# Table of volume per atom and band gap for crystals of space group C2 that contain carbon

I ran PBEsol calculations in VASP for 9 crystals of space group C2 that contain carbon and collected their volume per atom and band gap in the table below.

```
crystal,volume per atom (Å³),band gap (eV)
Ge4SnPb5C2,26.28,0.00
Ge4Sn5PbC2,24.34,0.00
Na4SiCS6,21.53,1.30
ZrHf2CN2,11.80,0.00
NbMoCN,10.44,0.00
Si5C7,9.70,0.00
SnC3O8,9.44,2.88
GeC3O8,8.88,4.20
SiC3O8,8.67,6.58
```

In general, a larger band gap goes with a smaller volume per atom in this set, with some exceptions. An example against the trend: Na4SiCS6 has a larger band gap than Si5C7, 1.30 eV compared with 0.00 eV, and still a larger volume per atom, 21.53 Å³ compared with 9.70 Å³. Ge4SnPb5C2 has the largest volume per atom in the table, at 26.28 Å³, and SiC3O8 the smallest volume per atom, at 8.67 Å³. In SiC3O8 8.67 Å³, GeC3O8 8.88 Å³, SnC3O8 9.44 Å³, where a single element is replaced by the next one down its group each time, the volume per atom increases throughout.